Effective electron mass, maximum zone-centre phonon frequency without LO shift and minimum optical phonon frequency for a set of crystals that contain silicon

Below, 9 crystals that contain silicon are listed together with their effective electron mass, maximum zone-centre phonon frequency without LO shift and minimum optical phonon frequency. All values were computed in VASP with PBEsol.

| crystal | structure | electron mass (mₑ) | max. phonon at Γ, no LO shift (cm⁻¹) | min. optical phonon at Γ (cm⁻¹) |
|---|---|---|---|---|
| TiSiSn2O8 | P-1 | 1.3 | 787.5 | 66.09 |
| HfSi2SnO8 | Cmmm | 0.4 | 850.6 | 89.25 |
| ZrSi3O8 | Cmmm | 0.9 | 902.0 | -81.19 |
| ZnSiN2 | P3m1 | 0.2 | 999.6 | 161.99 |
| Mg2SiGeO6 | Cc | 0.4 | 1007.5 | 131.26 |
| SiGe2SnO8 | C2 | 0.5 | 1033.0 | 73.32 |
| HfSiO4 | F-43m | 0.6 | 1070.9 | 54.65 |
| Si3GeO8 | C2 | 0.6 | 1162.9 | 52.59 |
| SiO2 | P4_32_12 | 0.5 | 1184.5 | 45.20 |

Among these crystals, ZnSiN2 has the highest minimum optical phonon frequency (161.99 cm⁻¹) and ZrSi3O8 the lowest minimum optical phonon frequency (-81.19 cm⁻¹). Effective electron mass and minimum optical phonon frequency are negatively correlated in this set: crystals whose effective electron mass is larger mostly have a lower minimum optical phonon frequency. This does not apply to every pair. TiSiSn2O8 has a larger effective electron mass than SiO2 (1.3 mₑ and 0.5 mₑ) and nevertheless a higher minimum optical phonon frequency (66.09 cm⁻¹ and 45.20 cm⁻¹). The table reports imaginary phonon frequencies with a negative sign. Their presence indicates that the structure as given is not a stable one. These calculations say nothing about whether all of the crystals can be made, and some exist only on paper.